Below are the band gap, volume per atom, effective hole mass and effective electron mass of 11 crystals of space group P3m1 that contain sulfur. None of these numbers are measured. They come from PBE calculations done in GPAW.

```
crystal     band gap (eV)  volume per atom (Å³)  hole mass (mₑ)  electron mass (mₑ)
Mg6SeS5             2.707                  23.7            0.74                 0.2
ZnPb2S3             0.938                  29.4            0.71                 0.6
Mg2ZnTe2S           0.584                  29.1            0.37                 0.2
Zn5CdS6             1.516                  21.0            0.57                 0.2
Cd6SeS5             0.695                  26.5            0.36                 0.1
ZnCd2HgS4           0.656                  24.7            0.28                 0.1
Cd3SeS2             0.649                  27.1            0.31                 0.1
Be3CdSe2S2          2.254                  18.6            0.65                 0.3
Mg6TeS5             1.312                  24.7            0.47                 0.3
MgHgS2              0.831                  25.0            0.34                 0.1
ZnS                 2.012                  20.1            0.38                 0.2
```

- On the whole, the band gap goes down as the volume per atom goes up: where the volume per atom is larger, the band gap is usually smaller.
- An example that does not fit is ZnPb2S3 against ZnCd2HgS4: 29.4 Å³ against 24.7 Å³ in volume per atom, but 0.938 eV against 0.656 eV in band gap, so the band gap of ZnPb2S3 is larger.
- ZnPb2S3 has the largest volume per atom, at 29.4 Å³, while Be3CdSe2S2 has the smallest, at 18.6 Å³.